Crystals that contain gadolinium: volume per atom, density, net spin moment per atom and band gap

Below are volume per atom, density, net spin moment per atom and band gap for 19 crystals that contain gadolinium, as obtained from calculations with r2SCAN in the unnamed plane-wave code.

```
crystal       structure  volume per atom (Å³)  density (g/cm³)  net moment per atom (μB)  band gap (eV)
Gd2MnCoPb2        P-4m2                 23.99              9.7                     3.344          0.000
Gd2O3              R-3c                 15.30              7.9                     2.800          4.226
Gd2GaAu2P         P-6m2                 21.25             10.5                     2.425          0.000
GdMgGa            P-62m                 22.96              6.1                     2.361          0.000
Gd3GaO6              Cm                 15.02              7.0                     2.100          2.972
GdYGe2             Amm2                 23.07              7.0                     1.847          0.000
NaGdInHg         P4/nmm                 25.30              8.1                     1.840          0.000
GdPt3        Cu3Au type                 17.47             17.6                     1.756          0.000
NaGdO2         I4_1/amd                 14.16              6.2                     1.750          4.044
GdIr3        Cu3Au type                 16.61             18.3                     1.723          0.000
Gd3YCu2O8          Amm2                 12.64              7.7                     1.500          0.289
Gd2Ti2O7          Fd-3m                 11.98              6.6                     1.273          3.187
GdNbO4           I4_1/a                 12.79              6.8                     1.167          4.367
GdGa3O6            C2/m                 12.51              6.1                     0.700          3.138
GdGa3O6              R3                 10.71              7.2                     0.700          3.466
GdAl7Au3           R-3c                 17.94              7.9                     0.641          0.000
La3GdPt4Bi4       P-43m                 27.29             11.1                     0.586          0.000
GdY3Cu2O8          Amm2                 12.40              6.5                     0.500          0.311
GdY3Al4O12           Pm                 10.23              5.9                     0.350          5.062
```

The volume per atom ranges from 10.23 Å³ for GdY3Al4O12 to 27.29 Å³ for La3GdPt4Bi4. Where the volume per atom is larger, the band gap is usually smaller. The tendency does not hold for Gd2O3 compared with GdY3Cu2O8. With volume per atom values of 15.30 Å³ and 12.40 Å³, their band gaps are 4.226 eV and 0.311 eV, so the band gap of Gd2O3 is larger. A second exception is GdNbO4 against Gd2Ti2O7: the volume per atom of GdNbO4 is larger (12.79 Å³ against 11.98 Å³), yet its band gap is larger (4.367 eV against 3.187 eV).

These calculations do not show whether all of these crystals can be made. Some of them exist only on paper.